### Crystals that contain phosphorus, calculated density and mean nearest-neighbour distance

The table below lists the density and mean nearest-neighbour distance of 8 crystals that contain phosphorus, calculated with rev-vdW-DF2 in CP2K.

| crystal | structure | density (g/cm³) | mean nearest-neighbour distance (Å) |
|---|---|---|---|
| CaCuP | P6_3/mmc | 4.0 | 2.57 |
| W4PI | P4mm | 13.4 | 2.71 |
| AlBPN | P-6m2 | 2.3 | 1.83 |
| AlGa2P3 | P3m1 | 3.4 | 2.38 |
| LiMgP | half-Heusler | 1.9 | 2.60 |
| NbPF | P-6m2 | 5.0 | 2.43 |
| Sn2PN | R-3m | 6.3 | 2.61 |
| LaP | rock salt | 5.1 | 3.02 |

The largest mean nearest-neighbour distance in the table was found for LaP, at 3.02 Å. The smallest mean nearest-neighbour distance was that of AlBPN, at 1.83 Å. As a tendency, a higher density went with a larger mean nearest-neighbour distance in this table. The trend did not hold for AlGa2P3 and LiMgP: AlGa2P3 had the higher density (3.4 g/cm³, against 1.9 g/cm³ for LiMgP), but its mean nearest-neighbour distance, 2.38 Å, was smaller than that of LiMgP, 2.60 Å. With almost equal densities (5.0 g/cm³ and 5.1 g/cm³), NbPF and LaP still came out with clearly different mean nearest-neighbour distances, 2.43 Å and 3.02 Å.